## Computed values of density of states near the Fermi level and work function for films with (010) faces

VASP 6.6.1 calculations at the PBE level were carried out for 7 films with (010) faces, and the resulting density of states near the Fermi level and work function are tabulated below.

| crystal | crystal structure | film | DOS within 0.2 eV of the Fermi level (states/eV per atom) | work function (eV) |
|---|---|---|---|---|
| NiSb2(010) | Pnnm | 15.9 Å | 0.5 | 4.426 |
| ZrHfW2Si4(010) | – | 10 Å, Hf at the surface | 0.7 | 3.676 |
| TiW5(010) | Cmmm | 13.5 Å | 0.6 | 4.842 |
| TiNb3O8(010) | Cmmm | 10.4 Å | 0.6 | 4.074 |
| TiAl6Mo(010) | C2/m | 3.8 Å | 1.1 | 4.233 |
| TeS(010) | – | 9 Å, S at the surface | 0.7 | 5.577 |
| FeCo(010) | Cmmm | 12.1 Å | 0.9 | 4.837 |

Of all entries, the work function is largest for TeS(010) (5.577 eV) and smallest for ZrHfW2Si4(010) (3.676 eV). For these crystals, the work function cannot be judged from the density of states near the Fermi level, as no clear trend is seen.